For 11 zirconium-doped crystals, the change in volume per atom, maximum gap near the Fermi level and substitution energy were calculated at the r2SCAN+D3(BJ)-ATM level using the unnamed code. The results are collected in the following table.

```json
[
  {"crystal": "Ga2O3", "crystal structure": "C2/m", "defect": "Zr-doped, cell of 30 atoms", "change in volume (%)": 4.5, "max. gap near the Fermi level (eV)": 2.96, "substitution energy (eV)": -1.25},
  {"crystal": "Na3VO4", "crystal structure": "I-42m", "defect": "Zr-doped, cell of 32 atoms", "change in volume (%)": 3.5, "max. gap near the Fermi level (eV)": 4.21, "substitution energy (eV)": 2.11},
  {"crystal": "Nb2O5", "crystal structure": "C2/c", "defect": "Zr-doped, cell of 28 atoms", "change in volume (%)": 2.2, "max. gap near the Fermi level (eV)": 2.66, "substitution energy (eV)": 0.61},
  {"crystal": "Sr3Ti2O7", "crystal structure": "I4/mmm", "defect": "Zr-doped, cell of 48 atoms", "change in volume (%)": 2.0, "max. gap near the Fermi level (eV)": 2.37, "substitution energy (eV)": -0.07},
  {"crystal": "ZnTe", "crystal structure": "zinc blende", "defect": "Zr-doped, cell of 32 atoms", "change in volume (%)": 2.0, "max. gap near the Fermi level (eV)": 1.26, "substitution energy (eV)": 1.08},
  {"crystal": "Mg2TaN3", "crystal structure": "C2/m", "defect": "Zr-doped, cell of 36 atoms", "change in volume (%)": 1.3, "max. gap near the Fermi level (eV)": 1.69, "substitution energy (eV)": 0.84},
  {"crystal": "In5AgSe4S4", "crystal structure": "P-42m", "defect": "Zr-doped, cell of 28 atoms", "change in volume (%)": 0.9, "max. gap near the Fermi level (eV)": 0.69, "substitution energy (eV)": -1.02},
  {"crystal": "ScTaO4", "crystal structure": "Pnc2", "defect": "Zr-doped, cell of 24 atoms", "change in volume (%)": 0.6, "max. gap near the Fermi level (eV)": 3.86, "substitution energy (eV)": 1.62},
  {"crystal": "ScPtSb", "crystal structure": "half-Heusler", "defect": "Zr-doped, cell of 48 atoms", "change in volume (%)": 0.2, "max. gap near the Fermi level (eV)": 0.79, "substitution energy (eV)": 1.34},
  {"crystal": "HfS3", "crystal structure": "P2_1/m", "defect": "Zr-doped, cell of 48 atoms", "change in volume (%)": 0.2, "max. gap near the Fermi level (eV)": 1.45, "substitution energy (eV)": -0.20},
  {"crystal": "Cu2ZnSnSe4", "crystal structure": "I-4", "defect": "Zr-doped, cell of 40 atoms", "change in volume (%)": 0.0, "max. gap near the Fermi level (eV)": 0.38, "substitution energy (eV)": -2.30}
]
```

A larger change in volume per atom mostly goes with a larger maximum gap near the Fermi level in this table. Compare Zr-doped ZnTe and Zr-doped ScTaO4: the change in volume per atom is 2.0 % for Zr-doped ZnTe and 0.6 % for Zr-doped ScTaO4, so Zr-doped ZnTe has the larger change in volume per atom. Its maximum gap near the Fermi level, however, is smaller: 1.26 eV against 3.86 eV. A further exception is Zr-doped In5AgSe4S4. Its change in volume per atom is larger than that of Zr-doped HfS3 (0.9 % against 0.2 %), yet its maximum gap near the Fermi level is smaller (0.69 eV against 1.45 eV). Averaged over the 5 crystals that contain oxygen, the maximum gap near the Fermi level is 3.21 eV, compared with 1.04 eV for the remaining crystals. Reading down the maximum gap near the Fermi level column, the largest value is that of Zr-doped Na3VO4, 4.21 eV, and the smallest value is that of Zr-doped Cu2ZnSnSe4, 0.38 eV. The defects carry no charge. Atoms added or removed are exchanged with the pure elements.